The table lists 13 crystals that contain arsenic together with their entropy at 298 K, volume per atom and elastic constant C33, calculated with PET-OMAD-S in UPET. Mean atomic masses are included for reference. They are fixed by the formula and are not calculated quantities.

```
crystal    structure  entropy at 298 K (J/(K·mol of atoms))  volume per atom (Å³)  mean atomic mass (u)  C33 (GPa)
BAsO4            I-4                                     14                11.625                  25.0     106.10
Ga2AsN         P-4m2                                     26                16.416                  57.1     177.93
GaAlAs2        I-42d                                     31                22.837                  61.6      97.95
ScCuAs2       P4/nmm                                     34                16.357                  64.6     134.93
AlIn3As4       P-4m2                                     37                26.805                  83.9      76.78
K4ZnAs2         R-3m                                     46                35.506                  53.1      37.51
CaBe2As2       P-3m1                                     24                17.268                  41.6     142.37
BaAuAs      P6_3/mmc                                     47                26.677                 136.4      69.40
KZnAs       P6_3/mmc                                     41                25.802                  59.8      44.05
In2AsP           R3m                                     35                26.782                  83.9     109.59
In4SbAs2P        R3m                                     39                28.995                  95.2      97.16
AlInAs2          R3m                                     34                25.478                  72.9     114.46
KSnAs         P6_3mc                                     43                30.765                  77.6      37.51
```

With respect to the entropy at 298 K, the extremes are BaAuAs at 47 J/(K·mol of atoms) and BAsO4 at 14 J/(K·mol of atoms). Crystals with a higher entropy at 298 K tend to have a lower elastic constant C33. The tendency does not hold for ScCuAs2 and BAsO4. With an entropy at 298 K of 34 J/(K·mol of atoms), ScCuAs2 exceeds BAsO4 (14 J/(K·mol of atoms)), but the elastic constant C33 of ScCuAs2, 134.93 GPa, is higher than that of BAsO4, 106.10 GPa. Another case of this kind concerns BaAuAs and KSnAs. Although the entropy at 298 K of BaAuAs (47 J/(K·mol of atoms)) is higher than that of KSnAs (43 J/(K·mol of atoms)), the elastic constant C33 of BaAuAs, 69.40 GPa, is higher than the 37.51 GPa found for KSnAs.